# Crystals that contain titanium: electron mean free path at 300 K and elastic constant C44

This table holds calculated electron mean free path at 300 K and elastic constant C44 of 8 crystals that contain titanium. Method: PBEsol, program: unnamed code.

```
crystal,electron mean free path at 300 K (nm),C44 (GPa)
Ti3Mo5 (Im-3m),3,15
TiTaSi2 (P4/mmm),3,17
TiAlNiRu (P4mm),16,90
ZrHf2TiN4 (I4/mmm),4,131
TiTaMo (P3m1),4,85
TiCu4Ru (F-43m),3,39
ZrTiC2 (P4/mmm),14,162
HfTiCO (P4/mmm),5,113
```

Where the elastic constant C44 is higher, the electron mean free path at 300 K is usually longer too. An exception: ZrHf2TiN4 has a higher elastic constant C44 than TiAlNiRu (131 GPa against 90 GPa), while its electron mean free path at 300 K is shorter (4 nm against 16 nm).